This table collects our PBE0@PBE results for the electron affinity, minimum direct gap and ionisation energy of 10 single layers. We run all calculations in GPAW 26.7.0. Before these calculations, PBE relaxes all crystal structures.

\begin{tabular}{lrrr}
\hline
crystal & electron affinity (eV) & minimum direct gap (eV) & ionisation energy (eV) \\
\hline
MoS2 & 3.62 & 2.833 & 6.5 \\
WO2 & 4.33 & 3.267 & 7.1 \\
As2S3 & 4.00 & 2.573 & 6.4 \\
ZrHfS4 & 4.51 & 2.885 & 7.3 \\
GaTeCl & 3.75 & 3.850 & 7.5 \\
AuCl & 2.75 & 4.040 & 6.8 \\
GaN & 2.42 & 4.474 & 6.6 \\
AlN & 1.83 & 5.600 & 6.6 \\
ZrSn3S8 & 5.27 & 2.817 & 7.6 \\
BiSb5Se9 & 4.60 & 1.744 & 6.1 \\
\hline
\end{tabular}

In most cases, a larger minimum direct gap goes with a smaller electron affinity. WO2 and MoS2 go against this tendency. The minimum direct gap of WO2 is larger (3.267 eV against 2.833 eV), yet its electron affinity is larger (4.33 eV against 3.62 eV). MoS2 and ZrSn3S8 have nearly the same minimum direct gap (2.833 eV and 2.817 eV), but clearly different values of electron affinity: 3.62 eV and 5.27 eV. BiSb5Se9 gives the smallest minimum direct gap we find in this table, 1.744 eV, while AlN gives the largest minimum direct gap, 5.600 eV. Averaged over the 4 crystals that contain sulfur, the minimum direct gap is 2.777 eV, against 3.829 eV for the remaining crystals.